# Band gap, density and formation energy of crystals of space group P-43m

Calculations with rev-vdW-DF2, performed in CP2K, provide the band gap, density and formation energy of the 10 crystals of space group P-43m gathered in the following table.

\begin{tabular}{lrrr}
\hline
crystal & band gap (eV) & density (g/cm³) & formation energy (eV/atom) \\
\hline
In4Sb3N & 0.0 & 5.7 & 0.12 \\
GaIn3Sb4 & 0.0 & 5.4 & -0.07 \\
Ga3InSb4 & 0.0 & 5.3 & -0.10 \\
LiAuSb & 0.0 & 7.9 & -0.15 \\
InB3N4 & 3.4 & 5.1 & -0.32 \\
Ti4Pd3PtGe4 & 0.7 & 7.8 & -0.65 \\
Ti4PdPt3Ge4 & 0.9 & 9.1 & -0.78 \\
Mg3PbSe4 & 1.1 & 4.0 & -0.94 \\
Mg3ZnSe4 & 1.9 & 3.6 & -1.07 \\
AlB3N4 & 3.7 & 3.4 & -1.15 \\
\hline
\end{tabular}

The band gap and the formation energy broadly move in opposite directions: where the band gap is larger, the formation energy is usually lower. Not every pair follows this pattern. Although InB3N4 has a larger band gap than Ti4PdPt3Ge4, 3.4 eV versus 0.9 eV, its formation energy of −0.32 eV/atom is higher than that of Ti4PdPt3Ge4, which is −0.78 eV/atom. For the 4 entries that contain antimony, the mean formation energy comes to −0.05 eV/atom. The other entries average −0.82 eV/atom.